Table of band gaps: crystals that contain silicon

Below are 11 crystals that contain silicon. Their band gaps come from LDA calculations run in Elk 10.4.9. All structures used here come from an earlier relaxation with PBE+D3(BJ). The mean atomic mass is not a calculated result. It follows directly from the formula.

| crystal | band gap (eV) | mean atomic mass (u) |
|---|---|---|
| WSi2 (I4/mmm) | 0.000 | 80 |
| SiSe2 (P6_3/mmc) | 0.000 | 62 |
| SiSe2 (Ibam) | 1.327 | 62 |
| SiSeS (Ima2) | 1.835 | 46 |
| SiSeS (P3m1) | 0.485 | 46 |
| SiGeS4 (P-4m2) | 1.212 | 38 |
| SiS2 (I-42d) | 2.666 | 31 |
| SiS2 (P6_3/mmc) | 0.000 | 31 |
| SiS2 (CdI2 type) | 1.185 | 31 |
| SiS2 (Ibam) | 2.415 | 31 |
| ZnSiN2 (P-6m2) | 0.000 | 30 |

Sorted by mean atomic mass, the crystals show no clear pattern in their band gaps. Taking only the 7 crystals that contain sulfur, the mean band gap comes to 1.400 eV, against 0.332 eV for the remaining ones.

With LDA, calculated band gaps tend to come out smaller than measured values.